## Table of density of states near the Fermi level and work function for films that contain nickel

Calculations with LDA in SIESTA 5.4.2 provided the density of states near the Fermi level and work function of the 13 films that contain nickel listed here. The geometries were taken from an earlier relaxation with PBEsol.

| crystal | crystal structure | film | DOS within 0.2 eV of the Fermi level (states/eV per atom) | work function (eV) |
|---|---|---|---|---|
| NiSi2(111) | fluorite | 12.4 Å | 0.31 | 4.65 |
| NiIrSi2(110) | Pmm2 | 6.7 Å | 0.39 | 4.99 |
| Ni4SiGe(100) | Pmn2_1 | 7.5 Å | 0.67 | 5.05 |
| Al5Ni2(100) | C2/m | 13.3 Å | 0.40 | 3.97 |
| FeNi3(311) | Cu3Au type | 6.3 Å | 1.09 | 4.59 |
| AlNiCu(110) | I4mm | 10.3 Å | 0.50 | 4.91 |
| CoNiSiGe(010) | Pmc2_1 | 5.8 Å | 0.51 | 4.33 |
| NiCu3Ru(110) | I4mm | 5.3 Å | 1.24 | 5.03 |
| CoNiRu(010) | Imm2 | 8.8 Å | 1.64 | 5.12 |
| HfNiSiGe(010) | P2_1/m | 5.5 Å | 0.70 | 4.42 |
| CoNiSi4(101) | P4/mmm | 9.2 Å | 0.22 | 5.13 |
| NiPtSiGe(100) | Pmn2_1 | 5.3 Å | 0.55 | 4.80 |
| NiPdGe2(100) | Pmn2_1 | 7.0 Å | 0.46 | 4.66 |

The highest density of states near the Fermi level belongs to CoNiRu(010) (1.64 states/eV per atom). The lowest belongs to CoNiSi4(101) (0.22 states/eV per atom). For these crystals, the work function and the density of states near the Fermi level appear unrelated. Averaged over the 7 crystals that contain silicon, the density of states near the Fermi level is 0.48 states/eV per atom, compared with 0.89 states/eV per atom for the rest. With nearly equal work function, 5.12 eV for CoNiRu(010) and 5.13 eV for CoNiSi4(101), the two crystals still differ clearly in density of states near the Fermi level, 1.64 states/eV per atom compared with 0.22 states/eV per atom.